What follows is a table of 12 crystals that contain sodium with their band gap, mean nearest-neighbour distance and shear modulus. None of the values is measured. All were calculated at the PBEsol level using VASP.

```
crystal,band gap (eV),mean nearest-neighbour distance (Å),shear modulus (GPa)
NaInF4 (R-3m),4.107,2.18,26.90
Na2HgSnSe3S (Cm),0.297,2.61,7.85
Na4I3F (Pm-3m),3.695,3.09,10.09
Na2Tl (P6/mmm),0.000,3.17,7.08
Na4WMoO8 (F-43m),4.546,1.96,30.85
Na2NbVO6 (Fm-3m),0.556,2.04,96.96
Na2Cd3Te4 (P-43m),0.902,2.89,8.33
NaLiZn3Te4 (P-43m),1.264,2.68,16.71
NaLaTa2O6 (Fm-3m),0.000,2.16,73.38
BaNa4S2Cl2 (P4/mmm),2.224,2.77,7.41
NaLi5Br2Cl4 (C2/m),5.140,2.51,19.21
Na3AsS4 (P-42_1c),1.405,2.44,8.17
```

The shear modulus and the mean nearest-neighbour distance tend to run against each other. Where the shear modulus is higher, the mean nearest-neighbour distance is mostly smaller. One exception is Na4I3F compared with Na2HgSnSe3S. Although the shear modulus of Na4I3F is higher, at 10.09 GPa against 7.85 GPa, its mean nearest-neighbour distance of 3.09 Å is larger than the 2.61 Å of Na2HgSnSe3S. The shear modulus spans from 7.08 GPa for Na2Tl up to 96.96 GPa for Na2NbVO6.

Band gaps calculated with PBEsol are usually smaller than measured ones.